Calculated density and lattice parameter c for a set of crystals of space group I-42d that contain sulfur

The following table presents the density and lattice parameter c of 6 crystals of space group I-42d that contain sulfur, as calculated with SevenNet-0 using SevenNet. Unlike the other quantities, the mean atomic mass is determined by the formula alone and was not calculated.

\begin{tabular}{lrrr}
\hline
crystal & mean atomic mass (u) & density (g/cm³) & c (Å) \\
\hline
InAgS2 & 72 & 4.69 & 11.49 \\
ZnBeS2 & 35 & 3.36 & 10.20 \\
SnS2 & 61 & 3.30 & 9.90 \\
GeS2 & 46 & 3.02 & 9.05 \\
LiGaS2 & 35 & 2.86 & 10.49 \\
SiS2 & 31 & 2.20 & 8.72 \\
\hline
\end{tabular}

A larger lattice parameter c is, for the most part, accompanied by a higher density. A counterexample is provided by LiGaS2 and SnS2. With a lattice parameter c of 10.49 Å, LiGaS2 exceeds the 9.90 Å of SnS2 in this respect, yet its density is lower: 2.86 g/cm³, as opposed to 3.30 g/cm³ for SnS2.